The following mean nearest-neighbour distance and surface energy of 11 films that contain palladium come from calculations I ran in the unnamed plane-wave code with r2SCAN.

```
crystal         crystal structure    film  mean nearest-neighbour distance (Å)  surface energy (J/m²)
NiPdSiGe(100)              Pmn2_1  10.3 Å                                2.334                    1.5
Ti2Pd(101)                 I4/mmm   8.8 Å                                2.667                    2.2
AlPd(110)                   P2_13   3.4 Å                                2.444                    1.7
ScPdSb(110)          half-Heusler   6.7 Å                                2.676                    1.3
PdTe2(111)                   Pa-3   3.8 Å                                2.878                    0.6
ThPdSn(110)          half-Heusler  14.2 Å                                2.849                    1.4
ScPd7As2(100)              I4/mmm   6.0 Å                                2.533                    1.3
Ni2Pd4Si3(010)               Amm2   5.3 Å                                2.319                    2.0
BaPdAs(11-20)               P-6m2  10.8 Å                                2.750                    0.9
Pd2SiGe(010)               Pmc2_1  18.8 Å                                2.449                    1.6
ThPd(001)                    Pnma   5.8 Å                                2.825                    1.4
```

I find the largest value of surface energy for Ti2Pd(101), 2.2 J/m², and the smallest for PdTe2(111), 0.6 J/m². I see a general tendency for the surface energy to decrease as the mean nearest-neighbour distance increases.

The tendency does not hold for Ti2Pd(101) and NiPdSiGe(100). Although Ti2Pd(101) has the larger mean nearest-neighbour distance, 2.667 Å compared with 2.334 Å, its surface energy of 2.2 J/m² is higher than the 1.5 J/m² of NiPdSiGe(100). Although the mean nearest-neighbour distance of Ti2Pd(101) (2.667 Å) is close to that of ScPdSb(110) (2.676 Å), their values of surface energy, 2.2 J/m² and 1.3 J/m², are well separated.